Results for crystals that contain germanium: volume per atom and elastic constant C33

Listed below are the volume per atom and elastic constant C33 of 18 crystals that contain germanium, as calculated with PET-OMat-S+D3(BJ) using UPET. Mean atomic masses were obtained from the chemical formulas rather than from the calculations.

| crystal | mean atomic mass (u) | volume per atom (Å³) | C33 (GPa) |
|---|---|---|---|
| Ge5SnN8 (R-3m) | 42.4 | 10.6 | 452.86 |
| ZrGe5N8 (R-3m) | 40.5 | 10.7 | 376.44 |
| ZnGeN2 (R3m) | 41.5 | 11.7 | 302.08 |
| Zr3Ge3N8 (R3) | 43.1 | 12.7 | 219.69 |
| Ge3Sn3N8 (P-6) | 49.0 | 14.2 | 268.48 |
| GeO2 (P4_12_12) | 34.9 | 14.6 | 38.95 |
| GeSn5C4 (I-4) | 71.4 | 18.1 | 160.53 |
| LiGeBS4 (I-4) | 31.2 | 18.5 | 64.03 |
| Zr2Pt2SiGe (R3m) | 112.2 | 19.0 | 259.08 |
| Ge3SeS5 (P3m1) | 50.8 | 20.2 | 40.93 |
| GeSeS (P6_3mc) | 61.2 | 21.2 | 36.68 |
| Cu2GeCl6 (R-3) | 45.8 | 21.2 | 35.11 |
| MgCdGe2P4 (I-4) | 50.7 | 22.0 | 89.49 |
| HfGeSn3Se5S5 (P3m1) | 77.5 | 23.2 | 27.45 |
| GeSnSe3S (P3m1) | 76.7 | 23.3 | 47.86 |
| MgCu2GeTe4 (I-42m) | 91.8 | 27.8 | 62.66 |
| GeSnAs2 (R3m) | 85.3 | 29.5 | 30.92 |
| GePbAs2 (R3m) | 107.4 | 30.2 | 34.57 |

The volumes per atom and elastic constants C33 in the table are broadly anticorrelated: crystals with a larger volume per atom mostly show a lower elastic constant C33. This trend is not followed by MgCdGe2P4 and GeO2. For MgCdGe2P4, the volume per atom is 22.0 Å³ and the elastic constant C33 is 89.49 GPa, while for GeO2 they are 14.6 Å³ and 38.95 GPa. Thus the volume per atom of MgCdGe2P4 is larger, but its elastic constant C33 is higher. Another deviation is observed for MgCu2GeTe4 and Cu2GeCl6. The larger volume per atom is obtained for MgCu2GeTe4 (27.8 Å³, against 21.2 Å³ for Cu2GeCl6), but the elastic constant C33 of MgCu2GeTe4, 62.66 GPa, is higher than the value of 35.11 GPa obtained for Cu2GeCl6. The elastic constant C33 is highest for Ge5SnN8 (452.86 GPa) and lowest for HfGeSn3Se5S5 (27.45 GPa).

Calculations of this kind do not show whether all of these crystals can be made, and some of them exist only on paper.